Crystals that contain potassium: mean nearest-neighbour distance and formation energy

Listed here are 8 crystals that contain potassium together with their mean nearest-neighbour distance and formation energy, each obtained from an LDA calculation in SIESTA 5.4.2.

```
crystal	mean nearest-neighbour distance (Å)	formation energy (eV/atom)
KYNb2O6 (I-42m)	2.10	-3.1368
K2TaSbO6 (P4/mmm)	2.14	-2.4714
KTaO2 (P6_3/mmc)	2.23	-2.6084
CsK3Ag4F12 (P422)	2.30	-2.1333
KMg2GaS4 (I-42m)	2.41	-1.3260
KIn6Au4 (P-6m2)	2.85	-0.2784
K4Mg4SbAs3 (I4mm)	2.95	-0.7395
K2BrCl (R-3m)	3.09	-2.1836
```

There is a broad tendency for the formation energy to follow the mean nearest-neighbour distance, so that a larger mean nearest-neighbour distance mostly comes with a higher formation energy. Not every pair follows it, however. For K2BrCl the mean nearest-neighbour distance is 3.09 Å and for KMg2GaS4 it is 2.41 Å, so K2BrCl has the larger mean nearest-neighbour distance, but its formation energy of −2.1836 eV/atom is lower than the −1.3260 eV/atom found for KMg2GaS4. Averaged over the 3 crystals that contain oxygen, the formation energy is −2.7389 eV/atom, against −1.3322 eV/atom for the rest.